**Crystals that contain aluminium: volume per atom and minimum direct gap**

The table lists volume per atom and minimum direct gap for 13 crystals that contain aluminium, calculated with PBE in SIESTA. Some of these crystals exist only on paper, and calculations of this kind do not show which of them can be made.

| crystal | volume per atom (Å³) | minimum direct gap (eV) |
|---|---|---|
| Al2Ga3Sb2As3 (I-4m2) | 26.6 | 0.194 |
| AlGa2As2P (Imm2) | 23.1 | 1.060 |
| Al2GaAsP2 (Imm2) | 22.1 | 1.636 |
| AlGaAu2S4 (I-4) | 22.0 | 0.472 |
| AlAgS2 (I-42d) | 21.8 | 2.063 |
| AlP (R-3m) | 21.7 | 0.757 |
| GaAlP2 (R3m) | 21.2 | 1.829 |
| Lu2AlGaO6 (Cm) | 13.1 | 3.060 |
| Al2O3 (C2/c) | 11.9 | 4.519 |
| YScAlInO6 (R3) | 11.8 | 3.781 |
| AlGa2InO6 (Cm) | 11.7 | 2.027 |
| YAl2BiO6 (I-42m) | 10.8 | 2.573 |
| LuAl2BiO6 (P4/mmm) | 10.6 | 2.676 |

Crystals with a larger minimum direct gap tend to have a smaller volume per atom. The tendency does not hold in every case. Compare Lu2AlGaO6 and AlGa2InO6: the former has the larger minimum direct gap (3.060 eV against 2.027 eV), but its volume per atom is larger (13.1 Å³ against 11.7 Å³). A further exception is Al2O3: its minimum direct gap is larger than that of YAl2BiO6 (4.519 eV against 2.573 eV), yet its volume per atom is larger (11.9 Å³ against 10.8 Å³). Splitting the table into the 6 crystals that contain oxygen and the rest gives a mean volume per atom of 11.7 Å³ for the first group and 22.6 Å³ for the second.